These are my MACE-MPA-0 results from MACE 0.3.16 for 18 crystals of space group C222, listing the density and bulk modulus of each.

```
crystal        density (g/cm³)  bulk modulus (GPa)
In8NiAu                   8.00               42.16
GaInSb2                   6.81               47.42
AgPdSn8                   7.58               49.13
HfNb2O6                   3.46               50.27
AlGa2In3As4P2             4.72               62.99
Sr3LaSi8                  3.88               63.45
Ti2NbO6                   2.42               67.30
Al8Cu2AgPt                5.59              113.88
MgZn8CuO10                5.16              123.31
HfNbGe2O8                 5.90              134.52
Al8Cu2PtRh                5.75              140.17
Hf2TiRuO8                 6.63              153.76
Zr3HfO8                   5.42              156.28
Zr3TiO8                   4.38              158.57
Hf2CoNi3Si4               8.60              166.72
Cr2WSi6                   6.70              228.50
Nb2MoSi6                  5.82              231.26
NbW2Si6                   8.44              285.41
```

Of all the entries, Hf2CoNi3Si4 comes out with the highest density (8.60 g/cm³), while the lowest density belongs to Ti2NbO6 (2.42 g/cm³). The density tells you little about the bulk modulus in this table. I don't see a consistent pattern. Taking only the 7 crystals that contain oxygen, the average density is 4.77 g/cm³. The remaining crystals average 6.54 g/cm³.